Calculated values of elastic constant C11, elastic constant C44 and formation energy follow for 12 crystals that contain indium. Method: SevenNet-0. Program: SevenNet 0.13.0. The mean atomic mass is not a calculated result. It follows from the formula.

```
crystal    structure  C11 (GPa)  C44 (GPa)  mean atomic mass (u)  formation energy (eV/atom)
YScAlInO6         R3        261       40.1                    37                     -2.8185
In3AsO6           R3        170       28.0                    52                     -1.3758
YSc2InN4      P4/mmm        310       94.6                    44                     -1.3241
Sc2AlInN4     P4/mmm        338      117.6                    36                     -1.1055
ZrTiInN        P-6m2        199       44.4                    67                     -1.1029
ScAlIn2N4       P3m1        215       45.3                    45                     -0.6698
In2TeO          R-3m         28       21.4                    93                     -0.4597
In2Pd            R3m         73        5.2                   112                     -0.2921
Li6AlIn5        P3m1         47        4.0                    54                     -0.2478
InBP2          P-4m2        110       33.6                    47                     -0.0330
InBi2         P6/mmm         44        2.8                   178                      0.0127
In2CS            R3m        141       19.3                    68                      0.2524
```

The elastic constant C44 ranges from 2.8 GPa for InBi2 to 117.6 GPa for Sc2AlInN4. In most cases, a higher elastic constant C11 goes with a higher elastic constant C44. An exception: In2Pd has a higher elastic constant C11 than In2TeO (73 GPa, 28 GPa), but a lower elastic constant C44 (5.2 GPa, 21.4 GPa). Mean elastic constant C44: 75.5 GPa for the 4 crystals that contain nitrogen, 19.3 GPa for the rest.

These calculations do not show whether all of these crystals can be made. Some exist only on paper.